The table lists net spin moment per atom and density of states near the Fermi level for 9 crystals with the rock-salt structure, calculated with LDA in PySCF. All geometries come from an earlier relaxation with PBEsol.

| crystal | net moment per atom (μB) | DOS within 0.2 eV of the Fermi level (states/eV per atom) |
|---|---|---|
| TmAs | 0.9 | 5.767 |
| TmN | 1.0 | 2.163 |
| PrN | 1.0 | 3.105 |
| PrAs | 1.0 | 7.242 |
| HoBi | 2.0 | 7.162 |
| HoSb | 2.0 | 7.067 |
| HoAs | 2.0 | 7.104 |
| FeO | 2.0 | 0.613 |
| TbSe | 3.2 | 2.877 |

The density of states near the Fermi level is highest for PrAs, at 7.242 states/eV per atom, and lowest for FeO, at 0.613 states/eV per atom. Sorting by the density of states near the Fermi level leaves the net spin moment per atom without a clear pattern. The density of states near the Fermi level barely separates PrAs from HoBi (7.242 states/eV per atom, 7.162 states/eV per atom). The net spin moment per atom does: 1.0 μB for PrAs, 2.0 μB for HoBi.